Calculated ionisation energy, band gap and electron affinity for films with (11-20) faces

Here are ionisation energy, band gap and electron affinity for 17 films with (11-20) faces. None of these are measured. They were calculated with PBEsol in Quantum ESPRESSO.

| crystal | crystal structure | film | ionisation energy (eV) | band gap (eV) | electron affinity (eV) |
|---|---|---|---|---|---|
| Mg2Cd2HgS5(11-20) | R3m | 4.1 Å | 6.0 | 2.193 | 3.810 |
| Mg3Te2S(11-20) | P3m1 | 4.4 Å | 5.8 | 2.652 | 3.136 |
| GaAlN2(11-20) | R3m | 4.7 Å | 5.4 | 1.398 | 4.013 |
| MgPbSeS(11-20) | R3m | 4.0 Å | 5.3 | 2.481 | 2.853 |
| GaIn2AsN2(11-20) | P3m1 | 3.6 Å | 5.3 | 1.460 | 3.835 |
| Rb3Sr3C3S2O7F3(11-20) | – | 8 Å, S at the surface | 5.2 | 3.125 | 2.110 |
| GaBN2(11-20) | P3m1 | 5.7 Å | 5.2 | 1.963 | 3.271 |
| HgTe(11-20) | wurtzite | 6.9 Å | 5.1 | 1.123 | 4.022 |
| ZnHg4Te5(11-20) | R3m | 4.5 Å | 5.1 | 1.435 | 3.644 |
| SnC(11-20) | wurtzite | 5.3 Å, H-capped | 5.0 | 2.934 | 2.070 |
| TlBiS2(11-20) | R-3m | 8.2 Å | 4.7 | 1.365 | 3.355 |
| CaCd2P2(11-20) | P-3m1 | 4.3 Å | 4.7 | 1.166 | 3.549 |
| AlCuO2(11-20) | P6_3/mmc | 7.1 Å | 4.6 | 1.539 | 3.107 |
| SnPbTeS(11-20) | R3m | 8.6 Å | 4.5 | 0.811 | 3.715 |
| SiGe3Sn2(11-20) | P3m1 | 8.4 Å, H-capped | 4.5 | 0.871 | 3.632 |
| BaSrHgAs2(11-20) | P3m1 | 9.2 Å | 3.9 | 0.826 | 3.057 |
| BaSrNF(11-20) | R3m | 3.8 Å | 2.0 | 0.571 | 1.454 |

Compare ionisation energy and band gap. In most cases, the crystal with the higher ionisation energy also has the larger band gap. GaAlN2(11-20) and SnC(11-20) are one exception. The ionisation energy of GaAlN2(11-20) is higher (5.4 eV against 5.0 eV). But its band gap is smaller (1.398 eV against 2.934 eV).